# Calculated longitudinal speed of sound and elastic constant C12 of crystals of space group R-3m

This table gives the longitudinal speed of sound and elastic constant C12 of 18 crystals of space group R-3m. The values come from r2SCAN calculations run in VASP 6.6.1.

```
crystal,longitudinal speed of sound (km/s),C12 (GPa)
Cs4TeS,2.25,9.97
Cs4SeS,2.41,10.51
LaTlTe2,2.87,16.26
LaTlSe2,3.21,23.19
Sn2Te3Se,2.68,25.82
LaTlS2,3.59,27.74
Pb2SeS,3.55,29.94
CaGe2,4.98,33.01
MnS,5.89,49.93
Cd2SeS,4.38,51.65
Rh3Ge2Se2,4.80,76.79
Ir3Pb2Se2,3.41,81.71
GaCuO2,6.44,89.86
Y3InN4,6.95,101.79
MoB3,10.06,102.04
YSc2GaN4,7.93,135.12
AuPt,3.70,167.94
Ti2Co3Ir3,5.90,173.51
```

The largest value of the longitudinal speed of sound is 10.06 km/s, for MoB3. The smallest is 2.25 km/s, for Cs4TeS. Crystals with a higher elastic constant C12 mostly have a higher longitudinal speed of sound as well. This is a tendency, and exceptions occur.

Ir3Pb2Se2 and CaGe2 go against this tendency. Ir3Pb2Se2 has the higher elastic constant C12 of the two (81.71 GPa against 33.01 GPa). Yet its longitudinal speed of sound is lower (3.41 km/s against 4.98 km/s). For the 3 crystals that contain tellurium, the longitudinal speed of sound averages 2.60 km/s. For all others it averages 5.15 km/s. In the series LaTlS2 3.59 km/s, LaTlSe2 3.21 km/s, LaTlTe2 2.87 km/s, only one element changes, moving down its group. The longitudinal speed of sound decreases every time.